## Computed band gap and formation energy for a set of crystals that contain bromine

Below are 14 crystals that contain bromine. For each one, ABINIT calculations at the PBE level give the band gap and formation energy shown.

```
crystal            band gap (eV)  formation energy (eV/atom)
Ag2Br3 (R-3c)              0.000                     −0.3510
Cs2BrCl (P4/mmm)           4.420                     −1.8983
Tl2BrCl (P4/mmm)           2.061                     −0.9550
Cs2IBr (P4/mmm)            3.664                     −1.7429
ZnHgBiBr (P3m1)            0.000                     −0.1744
TlBr (CsCl type)           1.994                     −0.9048
InBr (CsCl type)           1.085                     −0.7058
CaHBr (P6_3/mmc)           3.255                     −1.3132
K2SeBr6 (Fm-3m)            1.657                     −0.9970
CsBr (CsCl type)           4.257                     −1.8369
CsRbSnI4Br2 (Cm)           0.652                     −1.1320
Rb2Sn4Br5Cl5 (Cm)          2.819                     −1.2338
K2WBr5Cl (I4mm)            0.000                     −1.1369
RbKSeBr6 (P4/nmm)          1.702                     −1.0062
```

The band gap and the formation energy mostly move in opposite directions: where the band gap is larger, the formation energy is usually lower. TlBr does not fit this tendency: its band gap is larger than that of K2WBr5Cl (1.994 eV against 0.000 eV), yet its formation energy is higher, −0.9048 eV/atom against −1.1369 eV/atom. Averaged over the 4 crystals that contain caesium, the band gap comes to 3.248 eV. The other crystals give a mean of 1.457 eV.